For 10 crystals of space group R-3m that contain iron, we collect here the mean nearest-neighbour distance, formation energy and maximum atomic spin moment as calculated with r2SCAN using VASP.

```json
[
  {"crystal": "ZnFe6Si", "mean nearest-neighbour distance (Å)": 2.436, "formation energy (eV/atom)": -0.06, "max. spin moment of an atom (μB)": 2.625},
  {"crystal": "Al2FeCo4W", "mean nearest-neighbour distance (Å)": 2.468, "formation energy (eV/atom)": -0.33, "max. spin moment of an atom (μB)": 3.051},
  {"crystal": "NaFeO2", "mean nearest-neighbour distance (Å)": 2.129, "formation energy (eV/atom)": -1.77, "max. spin moment of an atom (μB)": 4.119},
  {"crystal": "Li3Fe3PtO8", "mean nearest-neighbour distance (Å)": 2.057, "formation energy (eV/atom)": -1.64, "max. spin moment of an atom (μB)": 4.113},
  {"crystal": "HfFe3", "mean nearest-neighbour distance (Å)": 2.518, "formation energy (eV/atom)": 0.07, "max. spin moment of an atom (μB)": 2.439},
  {"crystal": "InFe6Si", "mean nearest-neighbour distance (Å)": 2.395, "formation energy (eV/atom)": 0.00, "max. spin moment of an atom (μB)": 2.674},
  {"crystal": "Li3Fe3PdO8", "mean nearest-neighbour distance (Å)": 2.044, "formation energy (eV/atom)": -1.63, "max. spin moment of an atom (μB)": 4.113},
  {"crystal": "Ta7Fe6", "mean nearest-neighbour distance (Å)": 2.586, "formation energy (eV/atom)": -0.06, "max. spin moment of an atom (μB)": 2.213},
  {"crystal": "FeRuBi2O6", "mean nearest-neighbour distance (Å)": 2.067, "formation energy (eV/atom)": -1.20, "max. spin moment of an atom (μB)": 3.967},
  {"crystal": "Li3Fe3NiO8", "mean nearest-neighbour distance (Å)": 1.976, "formation energy (eV/atom)": -1.72, "max. spin moment of an atom (μB)": 4.102}
]
```

Of all entries, NaFeO2 shows the largest maximum atomic spin moment, 4.119 μB, and Ta7Fe6 the smallest, 2.213 μB. Broadly, crystals with a larger maximum atomic spin moment tend to have a lower formation energy. Not every crystal follows this pattern. Compare InFe6Si and Ta7Fe6, whose maximum atomic spin moment values are 2.674 μB and 2.213 μB, respectively. Although the maximum atomic spin moment of InFe6Si is larger, its formation energy (0.00 eV/atom) is higher than that of Ta7Fe6 (−0.06 eV/atom). Taken as a group, the 5 crystals that contain oxygen show a mean maximum atomic spin moment of 4.083 μB. For the remaining crystals the mean is 2.600 μB.